Below are 11 crystals of two elements. For each, density and bulk modulus were calculated with LDA, using VASP 6.6.1.

| crystal | structure | density (g/cm³) | bulk modulus (GPa) |
|---|---|---|---|
| NbO | Pm-3m | 7.34 | 280 |
| WO2 | rutile | 11.03 | 331 |
| InN | rock salt | 8.72 | 194 |
| RuGe | P2_13 | 10.41 | 206 |
| LiZn | CsCl type | 4.55 | 46 |
| Se3S | Im-3m | 5.55 | 89 |
| HfO2 | P4_2/nmc | 11.07 | 227 |
| WP | WC type | 12.61 | 266 |
| CuH2 | rutile | 5.20 | 85 |
| AuPt | CsCl type | 20.65 | 242 |
| NaF | rock salt | 3.05 | 63 |

AuPt has the highest density in the table, 20.65 g/cm³. The lowest density belongs to NaF, with 3.05 g/cm³. A higher density mostly goes with a higher bulk modulus. Compare HfO2 and NbO. For HfO2, the density is 11.07 g/cm³, for NbO it is 7.34 g/cm³. So the density of HfO2 is higher. But the bulk modulus of HfO2, 227 GPa, is lower than that of NbO, 280 GPa. AuPt and WO2 form a further exception. AuPt has the higher density (20.65 g/cm³, with 11.03 g/cm³ for WO2). Its bulk modulus is nevertheless lower (242 GPa, with 331 GPa for WO2).